Listed are 11 crystals of space group R3m together with their mean nearest-neighbour distance, elastic constant C11 and elastic constant C12. The numbers come from calculations with PBE+D3(BJ), run in the unnamed plane-wave code.

```json
[
  {"crystal": "BiSbTe3", "mean nearest-neighbour distance (Å)": 3.0623, "C11 (GPa)": 78, "C12 (GPa)": 18},
  {"crystal": "BiSbSe3", "mean nearest-neighbour distance (Å)": 2.8645, "C11 (GPa)": 90, "C12 (GPa)": 25},
  {"crystal": "BiSbS3", "mean nearest-neighbour distance (Å)": 2.7365, "C11 (GPa)": 97, "C12 (GPa)": 28},
  {"crystal": "GaInTe2", "mean nearest-neighbour distance (Å)": 2.6962, "C11 (GPa)": 59, "C12 (GPa)": 16},
  {"crystal": "As4Te3S3", "mean nearest-neighbour distance (Å)": 2.6900, "C11 (GPa)": 104, "C12 (GPa)": 40},
  {"crystal": "InSe", "mean nearest-neighbour distance (Å)": 2.6606, "C11 (GPa)": 64, "C12 (GPa)": 21},
  {"crystal": "MoTeS", "mean nearest-neighbour distance (Å)": 2.5163, "C11 (GPa)": 180, "C12 (GPa)": 42},
  {"crystal": "GaInSe3", "mean nearest-neighbour distance (Å)": 2.5144, "C11 (GPa)": 88, "C12 (GPa)": 31},
  {"crystal": "GaInSeS", "mean nearest-neighbour distance (Å)": 2.5061, "C11 (GPa)": 83, "C12 (GPa)": 24},
  {"crystal": "ReTeS", "mean nearest-neighbour distance (Å)": 2.4993, "C11 (GPa)": 137, "C12 (GPa)": 19},
  {"crystal": "Zn2NCl", "mean nearest-neighbour distance (Å)": 2.0481, "C11 (GPa)": 139, "C12 (GPa)": 65}
]
```

Looking down the table, you will see that a higher elastic constant C12 mostly comes with a higher elastic constant C11, although not in every case. The trend does not hold for ReTeS compared with GaInSe3. Although ReTeS has the higher elastic constant C11, 137 GPa against 88 GPa, its elastic constant C12 of 19 GPa is lower than the 31 GPa of GaInSe3. At 180 GPa, MoTeS tops the table in elastic constant C11, while GaInTe2 sits at the bottom with 59 GPa. Along the series BiSbS3 97 GPa, BiSbSe3 90 GPa, BiSbTe3 78 GPa, only one element changes, moving down a group of the periodic table, and the elastic constant C11 falls at every step.